# Computed Poisson's ratio, elastic constant C11 and bulk modulus for a set of crystals that contain carbon

We start with 14 crystals that contain carbon. Their Poisson's ratio, elastic constant C11 and bulk modulus were calculated with PBE in CP2K 2026.2, and the table shows the results.

| crystal | Poisson's ratio | C11 (GPa) | bulk modulus (GPa) |
|---|---|---|---|
| ScC (rock salt) | 0.29 | 302.4 | 155 |
| NbAlC2 (P4/mmm) | 0.24 | 485.4 | 250 |
| GePb2C (R3m) | 0.31 | 75.0 | 47 |
| TiCO4 (F-43m) | 0.38 | 161.0 | 132 |
| TiC (zinc blende) | 0.39 | 194.6 | 166 |
| TiTaC2 (P4/mmm) | 0.20 | 574.7 | 293 |
| TaC (rock salt) | 0.22 | 733.1 | 328 |
| TiNbPC (P4/mmm) | 0.24 | 373.1 | 197 |
| Hf4C3N (Pm-3m) | 0.18 | 530.9 | 247 |
| SiC (R-3m) | 0.16 | 464.0 | 192 |
| SiPbC2 (I-42d) | 0.19 | 246.8 | 142 |
| GeSn2C (P3m1) | 0.27 | 104.1 | 62 |
| NbCrCN (P3m1) | 0.24 | 533.5 | 316 |
| SiSnC2 (I-42d) | 0.18 | 283.0 | 161 |

A higher elastic constant C11 and a higher bulk modulus tend to go together in these crystals, even if not every crystal fits the pattern. One exception is worth pointing out: ScC has a higher elastic constant C11 than TiC (302.4 GPa against 194.6 GPa), but its bulk modulus is lower, 155 GPa compared with 166 GPa. It helps to split the table in two. Of the crystals, 3 contain niobium, and their mean bulk modulus is 254 GPa, whereas the other crystals have a mean of 175 GPa.